Using the unnamed code and PBE, the surface energy, mean nearest-neighbour distance, electron affinity and ionisation energy were calculated for 12 films with (010) faces that contain nitrogen, as listed in the table below.

```
crystal,crystal structure,film,surface energy (J/m²),mean nearest-neighbour distance (Å),electron affinity (eV),ionisation energy (eV)
YSc2N3(010),C2/m,9.9 Å,2.07,2.149,2.3,2.90
Lu2YN3(010),Immm,9.6 Å,1.08,2.318,3.0,3.14
Sc3Al2N5(010),Immm,8.9 Å,1.01,2.118,3.0,3.87
Sc2InN3(010),Immm,6.9 Å,0.96,2.236,2.9,4.05
ScAlGaN3(010),C2/c,9.3 Å,1.69,2.039,2.7,4.16
AlGaIn3As3N2(010),Cm,7.8 Å,0.39,2.165,4.3,5.01
In4As2PN(010),Cm,6.2 Å,0.51,2.381,4.4,5.03
TaAlN2O(010),Cc,12.2 Å,1.53,1.819,3.8,5.08
AlBN2(010),Pmc2_1,15.1 Å,2.72,1.665,3.1,5.22
SiGeSnN4(010),P2_1/m,7.9 Å,1.68,1.789,5.5,5.69
AlGa4InN6(010),Cm,4.9 Å,1.63,1.893,4.5,5.69
SiGeN2O(010),Cm,6.0 Å,1.75,1.691,4.8,6.54
```

The electron affinity ranges from 2.3 eV for YSc2N3(010) up to 5.5 eV for SiGeSnN4(010). As a rule, the electron affinity and the ionisation energy go up together here, though not in every case.

Lu2YN3(010) and ScAlGaN3(010) go against this: Lu2YN3(010) has an electron affinity of 3.0 eV and ScAlGaN3(010) one of 2.7 eV, but the ionisation energy is 3.14 eV for Lu2YN3(010) and 4.16 eV for ScAlGaN3(010), so that of Lu2YN3(010) is lower. Splitting the table helps here: 4 crystals contain scandium, with a mean electron affinity of 2.7 eV, against 4.2 eV for the others.